Mean nearest-neighbour distance and formation energy of crystals that contain sulfur

This file covers 11 crystals that contain sulfur. Their mean nearest-neighbour distance and formation energy are results of calculations with rev-vdW-DF2 in CP2K 2026.2, not measured values. The mean atomic mass is not a calculated result. It follows directly from the chemical formula.

\begin{tabular}{lrrrr}
\hline
crystal & structure & mean nearest-neighbour distance (Å) & mean atomic mass (u) & formation energy (eV/atom) \\
\hline
BaBiS2F & P4/nmm & 2.67 & 86 & -1.92 \\
Hf3TiS8 & P-3m1 & 2.48 & 70 & -1.74 \\
WMo3S8 & P6\_3/mmc & 2.41 & 61 & -1.09 \\
LiGaSeS & I2\_12\_12\_1 & 2.38 & 47 & -1.02 \\
Ta2PbS6 & C2/m & 2.53 & 85 & -0.98 \\
ZrMoTe3S & P3m1 & 2.73 & 100 & -0.72 \\
Mo3SnS8 & Imm2 & 2.44 & 55 & -0.71 \\
ZnCu2SnSe2S2 & P1 & 2.37 & 67 & -0.44 \\
In2Te2S & R3m & 2.85 & 103 & -0.42 \\
Tl2SeS & Ima2 & 2.85 & 130 & -0.30 \\
Pt4TeSe4S3 & Pm & 2.42 & 110 & -0.17 \\
\hline
\end{tabular}

Across the table, the mean nearest-neighbour distance mostly rises with the mean atomic mass, though not in every case. The tendency does not hold for Pt4TeSe4S3 and BaBiS2F. Although the mean atomic mass of Pt4TeSe4S3 is higher (110 u compared with 86 u), its mean nearest-neighbour distance, 2.42 Å, is smaller than that of BaBiS2F, 2.67 Å.